This table contains 6 crystals of space group Imm2 that contain selenium and their Young's modulus, mean nearest-neighbour distance, bulk modulus and density, each calculated with PBEsol in the unnamed plane-wave code.

```
crystal     Young's modulus (GPa)  mean nearest-neighbour distance (Å)  bulk modulus (GPa)  density (g/cm³)
LiIn2BiSeS                   35.2                                2.576                  33            5.495
Hg3TeSeS                     37.3                                2.641                  50            7.906
Cd3TeSeS                     41.5                                2.621                  51            5.535
Cd4HgSe5                     41.6                                2.636                  52            6.139
Zn3TeSeS                     73.5                                2.430                  63            5.233
Zn5TeSe2S2                   76.7                                2.409                  66            5.091
```

Arranging the table by the density also arranges it by the mean nearest-neighbour distance, with no crystal out of place.